Crystals that contain zinc: computed band gap and volume per atom

For 13 crystals that contain zinc, the band gap and volume per atom were calculated with MS0 using VASP, and the results are collected in the following table. No calculation is needed for the mean atomic mass, which is given by the formula.

```
crystal      structure  band gap (eV)  volume per atom (Å³)  mean atomic mass (u)
Mg3Zn2O5          R-3m           3.40                  9.49                    28
MgZn2S3            R3m           3.02                 20.69                    42
Zn4Se3S          P-43m           1.94                 22.02                    66
Zn2HgS3            R3m           1.11                 21.75                    71
Na2ZnSnSe3S         Cm           0.83                 25.27                    62
Mg2Zn2TeS3        P3m1           0.77                 23.53                    50
CsZn4AsP2       P4/mmm           0.25                 22.14                    66
CsZn4Sb2As      P4/mmm           0.00                 26.48                    89
CsZn4AsN2       P4/mmm           0.00                 17.61                    62
Zn2Hg2TeS3        P3m1           0.00                 24.74                    94
Sc3ZnO           Pm-3m           0.00                 16.69                    43
CsZn4Bi2As      P4/mmm           0.00                 27.35                   111
Zn2Cd2TeS3        P3m1           0.00                 24.65                    72
```

With 27.35 Å³, CsZn4Bi2As shows the largest volume per atom of the set, whereas Mg3Zn2O5, at 9.49 Å³, shows the smallest volume per atom. Where the volume per atom is larger, the mean atomic mass is mostly higher too.

Compared with Zn2HgS3, Na2ZnSnSe3S has the larger volume per atom (25.27 Å³ against 21.75 Å³). Even so, its mean atomic mass is lower: 62 u against 71 u. Further, the mean atomic mass of Mg2Zn2TeS3 (50 u) is lower than that of Zn4Se3S (66 u), even though Mg2Zn2TeS3 has the larger volume per atom of the two, with 23.53 Å³ against 22.02 Å³. Taken on their own, the 3 crystals that contain magnesium give a mean volume per atom of 17.90 Å³, against 22.87 Å³ for the rest.